Calculated mean nearest-neighbour distance, formation energy and net spin moment per atom of crystals that contain titanium

The values of mean nearest-neighbour distance, formation energy and net spin moment per atom in this table are calculated, not measured. They come from r2SCAN runs in the unnamed plane-wave code for 9 crystals that contain titanium.

| crystal | structure | mean nearest-neighbour distance (Å) | formation energy (eV/atom) | net moment per atom (μB) |
|---|---|---|---|---|
| TiMnF6 | R-3 | 1.9024 | -3.4237 | 0.625 |
| TiCoO3 | R-3 | 1.9050 | -2.4750 | 0.600 |
| TiAl | WC type | 2.8458 | -0.2753 | 0.345 |
| Ti2CrN3 | Immm | 2.0760 | -1.5535 | 0.343 |
| TiV7O16 | P1 | 1.7971 | -2.7049 | 0.292 |
| TiNb2VO8 | Cmm2 | 1.9665 | -2.9474 | 0.249 |
| Ti3CrAlN5 | Cm | 2.0397 | -1.5593 | 0.134 |
| HfTi2TaO8 | Pm | 1.9786 | -3.3180 | 0.083 |
| Ti3TaO8 | P2/m | 1.9496 | -3.2351 | 0.079 |

- The largest net spin moment per atom here is 0.625 μB, for TiMnF6. The smallest is 0.079 μB, for Ti3TaO8.
- Knowing the net spin moment per atom of a crystal in this table says little about its formation energy.
- The net spin moment per atom hardly separates TiAl (0.345 μB) from Ti2CrN3 (0.343 μB). The formation energy does, with -0.2753 eV/atom against -1.5535 eV/atom.